# Calculated minimum optical phonon frequencies of crystals that contain tellurium

In the table below, 7 crystals that contain tellurium are listed together with their minimum optical phonon frequencies, which were calculated with PET-OMAD-S using UPET 0.3.1. The mean atomic mass is determined by the formula alone and does not come from the calculations.

```
crystal       structure  mean atomic mass (u)  min. optical phonon at Γ (cm⁻¹)
Zn2Hg3Te3Se2        R3m                127.33                            15.19
In2SnTe4          I-4m2                122.68                           -41.68
Bi2Sb2Te3S3          Cm                114.05                           -34.21
Cd3HgTeSe3         P3m1                112.79                            20.15
Sn2TeSe            R-3m                111.00                            28.78
Cd2TeSe            R-3m                107.85                            33.48
Sc2TeS2            Immm                 56.33                            48.11
```

For most entries, a higher minimum optical phonon frequency is accompanied by a lower mean atomic mass. An exception is found in Zn2Hg3Te3Se2 and In2SnTe4: Zn2Hg3Te3Se2 has the higher minimum optical phonon frequency of the two (15.19 cm⁻¹ against -41.68 cm⁻¹), yet its mean atomic mass is higher than that of In2SnTe4 (127.33 u against 122.68 u). Averaged over the 4 crystals that contain selenium, the minimum optical phonon frequency is 24.40 cm⁻¹, and averaged over the others, -9.26 cm⁻¹. Sc2TeS2 is found to have the highest minimum optical phonon frequency in the table (48.11 cm⁻¹), while In2SnTe4 has the lowest (-41.68 cm⁻¹).

Frequencies given with a negative sign are imaginary. A structure for which such a frequency is found is not stable in this form. Calculations of this kind do not show whether all of these crystals can be made, and some of them exist only on paper.